Here 11 crystals of space group P3m1 that contain sulfur appear with their transverse speed of sound, elastic constant C11, elastic constant C33 and elastic constant C13, each computed with PET-MAD-S 1.6 using UPET 0.3.1.

\begin{tabular}{lrrrr}
\hline
crystal & transverse speed of sound (km/s) & C11 (GPa) & C33 (GPa) & C13 (GPa) \\
\hline
MgCdHgS3 & 1.79 & 83.47 & 89 & 41.18 \\
Cu4TeSeS2 & 1.67 & 95.58 & 122 & 67.52 \\
Hg4Se3S & 1.37 & 67.33 & 81 & 33.97 \\
Zn4SeS3 & 2.71 & 117.47 & 136 & 41.03 \\
Mg2Zn4Se3S3 & 2.53 & 98.20 & 118 & 36.03 \\
Hg4TeS3 & 1.34 & 67.09 & 83 & 34.73 \\
MgCu5Se3S3 & 1.94 & 102.43 & 118 & 58.00 \\
ZnHgS2 & 1.83 & 85.69 & 122 & 44.81 \\
Cd3HgTe2S2 & 1.38 & 64.02 & 77 & 33.41 \\
Zn2CdHg3S6 & 1.72 & 81.14 & 109 & 45.12 \\
Zn2Be2SeS3 & 3.38 & 133.55 & 172 & 40.45 \\
\hline
\end{tabular}

- Cd3HgTe2S2 shows the lowest elastic constant C33, 77 GPa, and Zn2Be2SeS3 the highest, 172 GPa.
- A higher elastic constant C33 tends to go with a higher elastic constant C11.
- Compare Cu4TeSeS2 with MgCu5Se3S3: Cu4TeSeS2 has the higher elastic constant C33 (122 GPa versus 118 GPa) but the lower elastic constant C11 (95.58 GPa versus 102.43 GPa).